Using r2SCAN in VASP, density of states near the Fermi level and substitution energy were calculated for 12 point defects in crystals that contain germanium, and the table gives the results.

\begin{tabular}{lrrrr}
\hline
crystal & crystal structure & defect & DOS within 0.4 eV of the Fermi level (states/eV per atom) & substitution energy (eV) \\
\hline
Fe2CoGe & F-43m & Mn-doped, cell of 32 atoms & 0.61 & 0.195 \\
Sc5Ge3 & P6\_3/mcm & Hf-doped, cell of 32 atoms & 0.60 & 0.503 \\
FeGe2 & I4/mcm & Sb-doped, cell of 24 atoms & 0.42 & 0.448 \\
BaPdSiGe2 & I4mm & In-doped, cell of 25 atoms & 0.35 & 0.173 \\
HfTiSi2Ge2 & F222 & Mn-doped, cell of 36 atoms & 0.33 & 1.806 \\
LaRhGe3 & I4mm & Ga-doped, cell of 25 atoms & 0.30 & -0.142 \\
RhGe & P2\_13 & Sb-doped, cell of 32 atoms & 0.26 & 0.663 \\
Ta2W2Si7Ge & Cm & As-doped, cell of 48 atoms & 0.22 & -0.226 \\
Ge & diamond & As-doped, cell of 32 atoms & 0.18 & 0.720 \\
WSiGe & C2/m & Sb-doped, cell of 36 atoms & 0.17 & 1.535 \\
WMoSi2Ge2 & Cmmm & Al-doped, cell of 36 atoms & 0.17 & -0.731 \\
Si3Ge2SnC2 & P3m1 & Sb-doped, cell of 32 atoms & 0.14 & 1.435 \\
\hline
\end{tabular}

At the top of the range, Mn-doped Fe2CoGe reaches a density of states near the Fermi level of 0.61 states/eV per atom. At the bottom stands Sb-doped Si3Ge2SnC2 with 0.14 states/eV per atom. Here, knowing the density of states near the Fermi level of a crystal says little about its substitution energy. The 3 crystals that contain tungsten have a mean density of states near the Fermi level of 0.19 states/eV per atom, the others one of 0.35 states/eV per atom. Defect energies are given for neutral defects, with atoms exchanged with the pure elements.